**Computed shear modulus and band gap for crystals of space group P-43m**

The shear modulus and band gap shown here for 20 crystals of space group P-43m were not measured but calculated, with r2SCAN as implemented in the unnamed plane-wave code.

| crystal | shear modulus (GPa) | band gap (eV) |
|---|---|---|
| Ag4Br3Cl | 2 | 1.56 |
| Li3CrS4 | 6 | 0.00 |
| Y3ZnTlP4 | 9 | 1.21 |
| Cu4BrCl3 | 10 | 0.96 |
| Cd3HgTe4 | 14 | 0.69 |
| Nb4GeC3 | 14 | 0.00 |
| CrReO4 | 15 | 0.24 |
| NbAu3Se4 | 17 | 0.68 |
| GaIn3As4 | 32 | 0.21 |
| Y3GaN4 | 34 | 0.77 |
| Ge3As4 | 36 | 0.39 |
| Sc3AlN4 | 54 | 2.93 |
| SiGe7 | 57 | 0.51 |
| Ge7C | 61 | 0.00 |
| Fe7RhRe4Si4 | 63 | 0.00 |
| Si7C | 82 | 0.00 |
| Zr3TiNi4Ge4 | 89 | 0.78 |
| ScAl3N4 | 89 | 3.76 |
| ZrTi3Ni4Ge4 | 92 | 0.75 |
| Ge3C5 | 194 | 1.33 |

Averaged over the 3 crystals that contain nitrogen, the band gap was 2.49 eV, compared with 0.55 eV for the remaining crystals. Within this set of crystals, the band gap and the shear modulus showed no clear connection.

Calculations of this kind did not establish whether all of these crystals could be made, and some of them existed only on paper.